# Computed electron affinity, surface energy and ionisation energy across a set of films with (100) faces

For each of 8 films with (100) faces, the following table gives the electron affinity, surface energy and ionisation energy as calculated with PBEsol in GPAW.

| crystal | crystal structure | film | electron affinity (eV) | surface energy (J/m²) | ionisation energy (eV) |
|---|---|---|---|---|---|
| LiBiTeSe(100) | Pmn2_1 | 8.9 Å | 4.258 | 0.270 | 4.93 |
| HgSO4(100) | Pmn2_1 | 16.4 Å | 5.993 | 0.321 | 7.59 |
| NaCuSe(100) | P4/nmm | 4.0 Å | 2.688 | 0.441 | 2.73 |
| CuAsS(100) | Pnma | 11.3 Å | 4.237 | 0.478 | 4.38 |
| Al3BiAs2(100) | I-4m2 | 4.2 Å | 3.639 | 0.546 | 4.67 |
| Zn5Te4Se(100) | I-4 | 9.5 Å | 3.926 | 0.631 | 5.27 |
| ZrHfO4(100) | Pmmn | 3.6 Å | 2.521 | 0.996 | 6.13 |
| Sr2HfTiO6(100) | I4/m | 5.6 Å | 1.778 | 1.071 | 5.39 |

The lowest surface energy is found for LiBiTeSe(100) (0.270 J/m²), the highest surface energy for Sr2HfTiO6(100) (1.071 J/m²). Moving to entries with a larger electron affinity, one usually finds that the surface energy is lower. One deviation concerns Zn5Te4Se(100) and NaCuSe(100), where the electron affinity is larger for Zn5Te4Se(100) (3.926 eV, compared with 2.688 eV for NaCuSe(100)) but the surface energy of Zn5Te4Se(100) (0.631 J/m²) is higher than that of NaCuSe(100) (0.441 J/m²). Averaged over the 3 entries that contain oxygen, the surface energy is 0.796 J/m², whereas the remaining crystals average 0.473 J/m².